## The maximum zone-centre phonon frequency without LO shift, minimum optical phonon frequency and elastic constant C11 of crystals of space group R3m

The maximum zone-centre phonon frequency without LO shift, minimum optical phonon frequency and elastic constant C11 of 20 crystals of space group R3m are listed below. They were computed with the unnamed plane-wave code, using PBE+D3(BJ).

| crystal | max. phonon at Γ, no LO shift (cm⁻¹) | min. optical phonon at Γ (cm⁻¹) | C11 (GPa) |
|---|---|---|---|
| ReSeS | 356 | 159 | 147 |
| MoTeSe | 318 | 139 | 159 |
| ZrTiTe2N | 490 | 68 | 150 |
| ScSbTe2S | 257 | 57 | 78 |
| Al2TeSe | 447 | 54 | 81 |
| LuTlAsCl | 194 | 53 | 68 |
| Sb2Te2S | 209 | 51 | 85 |
| Ga2TeSe | 287 | 50 | 81 |
| BiSbS3 | 274 | 49 | 97 |
| BiPTe2Se | 263 | 48 | 96 |
| BiSbTe2S | 203 | 47 | 81 |
| BiAsTe2Se | 191 | 47 | 92 |
| BiSbTe3 | 158 | 47 | 78 |
| GaInSe2 | 263 | 46 | 75 |
| BiSbTe2Se | 169 | 45 | 83 |
| ScBiTe2Se | 236 | 42 | 80 |
| ZnSnSe2 | 241 | 36 | 71 |
| KYI2F2 | 500 | 31 | 35 |
| Cd2AsCl | 196 | 27 | 60 |
| Hg2AsBr | 186 | 14 | 47 |

The table shows a link between the two properties. A higher elastic constant C11 mostly comes with a higher minimum optical phonon frequency. BiSbTe2Se does not fit the pattern when set beside LuTlAsCl. Its elastic constant C11 is higher (83 GPa against 68 GPa). Its minimum optical phonon frequency is lower (45 cm⁻¹ against 53 cm⁻¹). The elastic constant C11 is highest for MoTeSe, with 159 GPa. It is lowest for KYI2F2, with 35 GPa. Consider BiPTe2Se 96 GPa, BiAsTe2Se 92 GPa, BiSbTe2Se 83 GPa. Only one element changes, going down its group. The elastic constant C11 drops each time.